## Density, mean nearest-neighbour distance and band gap of crystals that contain scandium: calculated values

The density, mean nearest-neighbour distance and band gap of 14 crystals that contain scandium are given below. These values come from calculations with LAK in VASP. The mean atomic masses require no calculation. They are taken from the formulas.

```
crystal,structure,density (g/cm³),mean atomic mass (u),mean nearest-neighbour distance (Å),band gap (eV)
ScB2,P6/mmm,3.613,22.2,2.06,0.0
ScAlN2,P4/mmm,4.060,25.0,2.17,1.4
Sc2O3,P6/mmm,3.023,27.6,2.14,1.9
ScN,NiAs type,4.066,29.5,2.29,0.6
ScGaN2,R-3m,5.562,35.7,2.19,2.1
ScGaN2,P4/mmm,5.474,35.7,2.21,0.1
YScO3,P6_3/mmc,4.341,36.4,2.13,3.7
Sr2ScNbO6,P4/mmm,4.918,40.9,2.16,1.2
Sc2AlBiO6,R3,5.907,42.2,2.02,3.3
Sc3InB,Pm-3m,4.079,52.1,2.56,0.0
ScBiO3,cubic perovskite,7.336,60.4,2.21,1.1
ScRuGe,P-62m,7.258,72.9,2.63,0.0
Sc2AsTe,R-3m,5.105,73.1,2.81,0.0
NaSc2AgTe2Se2,P4/mmm,5.244,79.2,2.90,0.0
```

There is a general trend between the mean nearest-neighbour distance and the band gap. It is not strict, but a larger mean nearest-neighbour distance mostly means a smaller band gap. An example against the trend is ScGaN2 (R-3m) compared with ScB2. With 2.19 Å against 2.06 Å, ScGaN2 (R-3m) has the larger mean nearest-neighbour distance. Its band gap, however, is larger: 2.1 eV against 0.0 eV. Split the table into two groups. The 5 crystals that contain oxygen have a mean band gap of 2.2 eV. The others have a mean of 0.5 eV. Not every crystal in this list may be possible to make. Calculations of this kind do not answer that question. Some exist only on paper.